Distance to the site's neighbours and change in volume per atom for a set of point defects in crystals that contain indium

This table holds 6 point defects in crystals that contain indium. For each one it gives the distance to the site's neighbours and change in volume per atom, as calculated with PW91 in SIESTA.

| crystal | crystal structure | defect | mean distance to neighbours (Å) | change in volume (%) |
|---|---|---|---|---|
| ScInN2 | I4_1/amd | 25% Cd | 2.389 | 0.432 |
| AlIn5Sb6 | Cm | 20% Cd | 2.846 | -0.846 |
| InSb | zinc blende | Sn-doped, cell of 32 atoms | 2.834 | 0.004 |
| Sr2InPd2 | C2/c | 8.33% Ag | 2.859 | 0.955 |
| GaIn4Te5 | R-3m | 6.67% Br | 3.247 | 0.622 |
| AlIn2As3 | P3m1 | Sn-doped, cell of 24 atoms | 2.761 | 3.136 |

Of all crystals here, Sn-doped AlIn2As3 has the largest change in volume per atom. Its value is 3.136 %. The smallest change in volume per atom belongs to AlIn5Sb6 with 20% Cd, with -0.846 %. Knowing the change in volume per atom of a crystal here does not tell us much about its distance to the site's neighbours.